## Computed surface energy and mean nearest-neighbour distance of some films that contain sulfur

Here we compare 8 films that contain sulfur by their surface energy and mean nearest-neighbour distance. The values are not measured but calculated, with PET-OMAD-S in UPET 0.3.1.

| crystal | crystal structure | film | surface energy (J/m²) | mean nearest-neighbour distance (Å) |
|---|---|---|---|---|
| Mg2Zn3SnSe3S3(10-10) | P31m | 18.1 Å | 0.257 | 2.41 |
| Cd2SeS(11-20) | P3m1 | 6.4 Å | 0.354 | 2.50 |
| Na3LiS4(11-20) | P-6m2 | 4.3 Å | 0.355 | 2.37 |
| Na2Zn2S3(010) | P2_1/c | 7.1 Å | 0.364 | 2.38 |
| Zn3CdHgS5(11-20) | R3m | 5.9 Å | 0.387 | 2.33 |
| Cu2SnS3(010) | Cc | 11.6 Å | 0.447 | 2.28 |
| ZnS(10-10) | wurtzite | 13.3 Å | 0.464 | 2.28 |
| VGaS4(110) | Cmcm | 16.9 Å | 0.808 | 2.16 |

By and large, the surface energy falls as the mean nearest-neighbour distance rises in this table, so that a larger mean nearest-neighbour distance usually means a lower surface energy. An exception is Cd2SeS(11-20): its mean nearest-neighbour distance is larger than that of Mg2Zn3SnSe3S3(10-10) (2.50 Å against 2.41 Å), yet its surface energy is higher (0.354 J/m² against 0.257 J/m²). Looking down the column for surface energy, we find the highest value for VGaS4(110) (0.808 J/m²) and the lowest for Mg2Zn3SnSe3S3(10-10) (0.257 J/m²).